# Mean nearest-neighbour distance, ionisation energy and band gap for a set of sheets that contain sulfur

In this example we computed the mean nearest-neighbour distance, ionisation energy and band gap of 10 sheets that contain sulfur. Every calculation used PW91 and was run in SIESTA 5.4.2.

| crystal | mean nearest-neighbour distance (Å) | ionisation energy (eV) | band gap (eV) |
|---|---|---|---|
| Bi2Sb2Te3S3 | 2.8602 | 5.6 | 0.725 |
| Zr2HfS6 | 2.5600 | 6.4 | 1.156 |
| TiSn2S6 | 2.5301 | 6.3 | 0.531 |
| ZrTiSnS6 | 2.4974 | 6.4 | 0.438 |
| Hf2TiS6 | 2.4918 | 6.1 | 0.613 |
| ZrHfPtS6 | 2.4809 | 6.3 | 1.313 |
| ZrTiPtS6 | 2.4585 | 6.2 | 0.900 |
| HfPt2S6 | 2.4450 | 6.2 | 1.513 |
| WMoS4 | 2.4258 | 5.9 | 1.672 |
| PtS2 | 2.4158 | 6.4 | 1.784 |

As a rule, a larger band gap went along with a smaller mean nearest-neighbour distance in this table. The rule was a tendency, and it had exceptions. The trend breaks for Bi2Sb2Te3S3 and ZrTiSnS6. Although the band gap of Bi2Sb2Te3S3 is larger (0.725 eV, compared with 0.438 eV for ZrTiSnS6), the mean nearest-neighbour distance of Bi2Sb2Te3S3 is larger (2.8602 Å, compared with 2.4974 Å). Looking down the mean nearest-neighbour distance column, we found the largest value for Bi2Sb2Te3S3 (2.8602 Å) and the smallest for PtS2 (2.4158 Å).